# Minimum direct gaps in crystals of space group P3m1

Here we look at 13 crystals of space group P3m1. The table shows their minimum direct gaps. We calculated these values with revPBE, using Quantum ESPRESSO 7.5. Keep in mind how the structures were prepared. They were relaxed earlier with PBEsol. The column with the mean atomic mass needs no calculation. You can get it from the formula alone.

```
crystal     minimum direct gap (eV)  mean atomic mass (u)
ZrSi3O8                         4.8                  25.3
TiSi3O8                         4.5                  21.7
Al5GaN6                         3.5                  24.1
Si3SnO8                         3.3                  27.6
Mg2Zn2SeS3                      2.1                  44.3
MgZnO2                          1.9                  30.4
MgCdSeS                         1.9                  61.9
Mg3TeSe2                        1.9                  59.7
Al2GaAs2P                       1.5                  50.8
Zn6TeSe5                        0.6                  76.2
GaInN2                          0.4                  53.1
Cd6TeSe5                        0.2                  99.7
SiGe7                           0.1                  67.1
```

There is a tendency in the table. Crystals with a larger minimum direct gap generally show a lower mean atomic mass. It holds for most crystals, but not necessarily for all. Not every crystal follows this trend. Compare MgCdSeS with Al2GaAs2P. MgCdSeS has the larger minimum direct gap of the two, 1.9 eV against 1.5 eV. Yet its mean atomic mass is higher, 61.9 u against 50.8 u.